The maximum shift of a host atom and outward shift of the neighbours reported here for 11 point defects in crystals that contain germanium are calculated values. They were obtained with VASP, using PBE.

```json
[
  {"crystal": "Ge5Sn3", "crystal structure": "P3m1", "defect": "Sn vacancy (site 3 of 3), cell of 31 atoms", "max. shift of a host atom (Å)": 0.513, "mean outward shift of neighbours (Å)": -0.49},
  {"crystal": "Si2Ge3Sn", "crystal structure": "Imm2", "defect": "Ge vacancy (next to 2 Ge and 2 Sn), cell of 29 atoms", "max. shift of a host atom (Å)": 0.504, "mean outward shift of neighbours (Å)": -0.37},
  {"crystal": "GeSnO4", "crystal structure": "I4_1md", "defect": "O vacancy (next to 1 Ge and 2 Sn), cell of 35 atoms", "max. shift of a host atom (Å)": 0.577, "mean outward shift of neighbours (Å)": -0.15},
  {"crystal": "SiGeSnN4", "crystal structure": "Pm", "defect": "Si-on-Ge antisite (site 2 of 2), cell of 28 atoms", "max. shift of a host atom (Å)": 0.158, "mean outward shift of neighbours (Å)": -0.09},
  {"crystal": "Ge3N4", "crystal structure": "P31c", "defect": "N vacancy (site 4 of 4), cell of 27 atoms", "max. shift of a host atom (Å)": 0.083, "mean outward shift of neighbours (Å)": -0.08},
  {"crystal": "GeO2", "crystal structure": "P4_2/mnm", "defect": "O vacancy, cell of 23 atoms", "max. shift of a host atom (Å)": 0.105, "mean outward shift of neighbours (Å)": -0.04},
  {"crystal": "LiGeB4", "crystal structure": "Pmmm", "defect": "Li-on-Ge antisite, cell of 24 atoms", "max. shift of a host atom (Å)": 0.093, "mean outward shift of neighbours (Å)": -0.02},
  {"crystal": "NiPd2IrGe2", "crystal structure": "P-4m2", "defect": "Ge-on-Ir antisite, cell of 24 atoms", "max. shift of a host atom (Å)": 0.235, "mean outward shift of neighbours (Å)": 0.05},
  {"crystal": "Si2GeC", "crystal structure": "P3m1", "defect": "Si vacancy (next to 3 C), cell of 31 atoms", "max. shift of a host atom (Å)": 1.957, "mean outward shift of neighbours (Å)": 0.07},
  {"crystal": "Mg2TiGeO6", "crystal structure": "R3", "defect": "Ge-on-Mg antisite (site 1 of 2), cell of 40 atoms", "max. shift of a host atom (Å)": 0.122, "mean outward shift of neighbours (Å)": 0.09},
  {"crystal": "HfGe2SnO8", "crystal structure": "C222", "defect": "Sn-on-Ge antisite, cell of 36 atoms", "max. shift of a host atom (Å)": 0.179, "mean outward shift of neighbours (Å)": 0.11}
]
```

The maximum shift of a host atom ranges from 0.083 Å for the N vacancy in Ge3N4 to 1.957 Å for the Si vacancy in Si2GeC. A systematic dependence of the maximum shift of a host atom on the outward shift of the neighbours cannot be identified from these data. The 3 crystals that contain silicon have a mean maximum shift of a host atom of 0.873 Å, whereas the mean for the remaining crystals is 0.238 Å.